## Formation energy and volume per atom of crystals of three elements

Below are formation energy and volume per atom for 13 crystals of three elements. The values come from LDA calculations run in VASP. No calculation went into the mean atomic mass. It is taken from the formula.

```
crystal	mean atomic mass (u)	formation energy (eV/atom)	volume per atom (Å³)
TaVTe2 (R-3m)	121.77	0.2150	18.9
InCdAg (Fmmm)	111.70	-0.0259	20.3
Cu3Ag2Pt (P4mm)	100.24	-0.0027	13.3
InAg3Se2 (Pmmm)	99.40	0.2703	24.1
Ta2RuN3 (P-6)	84.17	-0.7326	10.9
NiCu3As2 (P-4m2)	66.53	-0.0792	13.0
MgZnSe2 (P3m1)	61.91	-0.9301	23.5
CrMo3N2 (C2/m)	61.31	-0.5685	11.0
ZrNb3O8 (Cmmm)	41.49	-3.1277	11.7
WSO6 (P6/mmm)	38.99	-1.4057	12.5
Li2As2C (I4/mmm)	35.15	0.2899	25.4
Fe2SiO4 (Fmm2)	29.11	-1.8502	10.8
NaAlSi (P4/nmm)	26.02	-0.1119	19.9
```

As a rule, where the formation energy is higher, the volume per atom is larger too. Against the trend, Cu3Ag2Pt has a higher formation energy than MgZnSe2, -0.0027 eV/atom against -0.9301 eV/atom, and a volume per atom that is smaller, 13.3 Å³ against 23.5 Å³. Of all entries, Li2As2C shows the largest volume per atom (25.4 Å³) and Fe2SiO4 the smallest (10.8 Å³).